For 8 sheets that contain gallium, the interlayer binding energy and layer spacing were calculated with MACE-MPA-0+D3(BJ), using MACE. The results are collected in the following table.

```
crystal,form,binding energy of the two layers (J/m²),layer spacing (Å)
GaInSeS,"turned 180°, Se over Ga",0.33,8.16
GaInTeSe,"turned 180°, Te over Se",0.19,9.25
GaInS2,"parallel, S over S",0.21,8.48
GaSe,"turned 180°, Se over Se",0.17,9.00
GaTe,"turned 180°, Te over a hollow",0.31,7.92
Ga2SeS,"parallel, S over Se",0.19,8.39
Ga2TeSe,"parallel, Te over Ga",0.34,8.09
GaInSe2,"turned 180°, Se over a hollow",0.30,8.14
```

Crystals with a larger layer spacing tended to have a lower interlayer binding energy. This did not hold for GaInSeS and GaTe. The layer spacing of GaInSeS was larger (8.16 Å against 7.92 Å), while its interlayer binding energy was higher (0.33 J/m² against 0.31 J/m²). Among the crystals of the table, Ga2TeSe had the highest interlayer binding energy, at 0.34 J/m², and GaSe the lowest, at 0.17 J/m².